CP2K calculations at the PBE+D3(BJ) level were carried out for 14 crystals of space group I-42m, and the resulting formation energy and volume per atom are tabulated below.

| crystal | formation energy (eV/atom) | volume per atom (Å³) |
|---|---|---|
| Li3PS4 | -1.050 | 18.6 |
| K2AlInTe4 | -0.764 | 32.4 |
| Li3PSe4 | -0.739 | 21.9 |
| In2CdSe4 | -0.550 | 28.5 |
| Al4As3P | -0.479 | 22.2 |
| Ga4As3P | -0.345 | 22.4 |
| Ga4SbAs2P | -0.280 | 23.7 |
| In4As3P | -0.190 | 28.0 |
| ZnCu2GeTe4 | -0.182 | 27.3 |
| In4SbAs3 | -0.142 | 30.4 |
| In4SbP3 | -0.139 | 27.9 |
| Ga4Bi2SbP | -0.064 | 28.0 |
| AlGaIn2Sb4 | -0.058 | 32.1 |
| Ga4SbPN2 | -0.038 | 17.4 |

The values in the table give no indication of a clear link between the volume per atom and the formation energy. A close match in the volume per atom is found between In2CdSe4 and Ga4Bi2SbP (28.5 Å³ and 28.0 Å³). Their formation energies, -0.550 eV/atom and -0.064 eV/atom, are clearly apart. When one element is replaced by its heavier group homologues, as in Al4As3P 22.2 Å³, Ga4As3P 22.4 Å³, In4As3P 28.0 Å³, the volume per atom is found to increase at each step. When the 6 crystals that contain indium are taken separately, their mean volume per atom is 29.9 Å³, against 22.7 Å³ for all others.